The table below lists the band gap and mean nearest-neighbour distance of 9 crystals of space group P31m, which we calculate with PBE in the unnamed code.

| crystal | band gap (eV) | mean nearest-neighbour distance (Å) |
|---|---|---|
| Cd3Hg3Te2SeS3 | 0.00 | 2.648 |
| Na2LiCu3Cl6 | 1.13 | 2.396 |
| AlGa5P6 | 1.40 | 2.381 |
| AlGa5N6 | 2.09 | 1.940 |
| GaIn5As3P3 | 0.00 | 2.545 |
| Al2GaIn3As3P3 | 0.36 | 2.501 |
| PtSn2 | 0.00 | 2.747 |
| PtPb2 | 0.00 | 2.860 |
| Cd6TeSe2S3 | 0.51 | 2.614 |

For mean nearest-neighbour distance, the values run between 1.940 Å for AlGa5N6 and 2.860 Å for PtPb2. Crystals with a larger mean nearest-neighbour distance mostly have a smaller band gap. One departure is seen for Cd6TeSe2S3, whose mean nearest-neighbour distance of 2.614 Å is larger than the 2.545 Å of GaIn5As3P3, while its band gap of 0.51 eV is larger than the 0.00 eV of GaIn5As3P3.